The following table reports calculated minimum direct gap, ionisation energy and electron affinity for 8 sheets that contain bismuth. The calculations were made with optB86b-vdW, and VASP was used throughout. These calculations start from structures that had been relaxed with PBE+D3(BJ).

| crystal | form | minimum direct gap (eV) | ionisation energy (eV) | electron affinity (eV) |
|---|---|---|---|---|
| BiAsTe2Se | single layer | 0.9 | 5.294 | 4.6 |
| Bi2Te3 | 2 layers | 0.6 | 5.120 | 4.6 |
| BiSbSe3 | single layer | 1.1 | 5.817 | 5.1 |
| BiSbTe2Se | 2 layers | 0.5 | 5.038 | 4.6 |
| BiI3 | single layer | 2.6 | 6.581 | 4.0 |
| Bi4Te2Se3S | single layer | 1.1 | 5.724 | 4.9 |
| BiSbTe3 | 2 layers | 0.5 | 4.955 | 4.5 |
| BiSbTeSe2 | 3 layers | 0.5 | 5.418 | 4.9 |

Taking separately the 4 crystals that contain antimony, one obtains a mean minimum direct gap of 0.7 eV. The remaining crystals give 1.3 eV. Crystals with a larger minimum direct gap tend, on the whole, to have a higher ionisation energy as well. An exception is found in Bi2Te3 and BiSbTeSe2. The minimum direct gap of Bi2Te3 is larger (0.6 eV against 0.5 eV), but its ionisation energy, at 5.120 eV, is lower than that of BiSbTeSe2, at 5.418 eV.